**The densities of states near the Fermi level of crystals of space group P6_3/mmc that contain nitrogen from calculation**

Collected below are the densities of states near the Fermi level of 9 crystals of space group P6_3/mmc that contain nitrogen, obtained from PBE calculations carried out with CP2K. As for the mean atomic mass, it follows from the formula alone and is not a product of the calculations.

| crystal | DOS within 0.2 eV of the Fermi level (states/eV per atom) | mean atomic mass (u) |
|---|---|---|
| Mo2N | 0.82 | 68.64 |
| CrN | 0.72 | 33.00 |
| TiN | 0.56 | 30.94 |
| InPb2N | 0.44 | 135.81 |
| MoN | 0.39 | 54.98 |
| VN | 0.39 | 32.47 |
| WN | 0.31 | 98.92 |
| NbMoN2 | 0.28 | 54.22 |
| VWN2 | 0.27 | 65.70 |

At the upper end of the density of states near the Fermi level values stands Mo2N with 0.82 states/eV per atom. The lower end is held by VWN2, with 0.27 states/eV per atom. Ordering the crystals by density of states near the Fermi level does not bring any clear order into their values of mean atomic mass.